**Log entry: c-axis product of resistivity and mean free path, basal-plane Drude plasma energy, electron mean free path at 300 K and phonon-limited resistivity at 300 K of crystals that contain silver**

This entry collects c-axis product of resistivity and mean free path, basal-plane Drude plasma energy, electron mean free path at 300 K and phonon-limited resistivity at 300 K of 12 crystals that contain silver. We calculated everything with PBEsol, using the unnamed code.

| crystal | structure | c-axis product of resistivity and mean free path (×10⁻¹⁶ Ω m²) | basal-plane Drude plasma energy (eV) | electron mean free path at 300 K (nm) | resistivity from phonons at 300 K (μΩ cm) |
|---|---|---|---|---|---|
| AgAuPd2Sn2 | P-3m1 | 21.097 | 6.6 | 6.45 | 22.9 |
| CuAgSn | R-3m | 21.000 | 7.2 | 14.68 | 8.9 |
| Y3Zn2Ag | P4/mmm | 20.201 | 3.4 | 3.07 | 61.0 |
| YAg2B2C | I4/mmm | 16.787 | 5.1 | 8.45 | 18.6 |
| InAgAuSb | P3m1 | 16.380 | 6.8 | 10.64 | 12.8 |
| ZrAg | P4/nmm | 15.404 | 4.7 | 9.20 | 14.7 |
| TiAgIr2 | P4/mmm | 13.175 | 4.6 | 4.62 | 27.6 |
| In4NiAg | P4/mmm | 12.513 | 7.2 | 15.75 | 7.1 |
| TiCoAg2 | P4mm | 9.819 | 3.9 | 4.47 | 39.2 |
| Al3Ni2Ag | P4/mmm | 9.326 | 7.0 | 16.84 | 7.1 |
| AlCuAg | P3m1 | 9.115 | 7.4 | 14.47 | 6.7 |
| LiAgGe | P6_3/mmc | 8.965 | 5.8 | 5.99 | 21.4 |

Of all crystals in the table, Y3Zn2Ag has the highest phonon-limited resistivity at 300 K (61.0 μΩ cm) and AlCuAg the lowest phonon-limited resistivity at 300 K (6.7 μΩ cm). Roughly speaking, electron mean free path at 300 K runs against phonon-limited resistivity at 300 K: a higher phonon-limited resistivity at 300 K mostly goes with a shorter electron mean free path at 300 K. Not every pair follows it. For In4NiAg the phonon-limited resistivity at 300 K is 7.1 μΩ cm and for AlCuAg it is 6.7 μΩ cm, but the electron mean free path at 300 K of In4NiAg (15.75 nm) is longer than that of AlCuAg (14.47 nm).